Below are Poisson's ratio, band gap and shear modulus for 6 crystals that contain oxygen. All numbers come from our own r2SCAN calculations in VASP.

| crystal | Poisson's ratio | band gap (eV) | shear modulus (GPa) |
|---|---|---|---|
| OsO3 (ReO3 type) | 0.286 | 0.000 | 124 |
| PbSb2O6 (P-31m) | 0.304 | 2.536 | 48 |
| Ba2NiWO6 (Fm-3m) | 0.290 | 2.481 | 71 |
| RbBrO3 (R3m) | 0.240 | 4.268 | 15 |
| AlInO2 (I4mm) | 0.335 | 2.917 | 43 |
| TiSi3O8 (Pmmm) | 0.235 | 1.489 | 182 |

RbBrO3 has the largest band gap in the table, at 4.268 eV, and OsO3 the smallest, at 0.000 eV. The table shows the band gap mostly running against the shear modulus: higher shear modulus, smaller band gap. Not every pair follows the pattern. For TiSi3O8 and OsO3, the shear moduli are 182 GPa and 124 GPa, so TiSi3O8 has the higher shear modulus, yet the band gaps are 1.489 eV and 0.000 eV, and the band gap of TiSi3O8 is the larger one.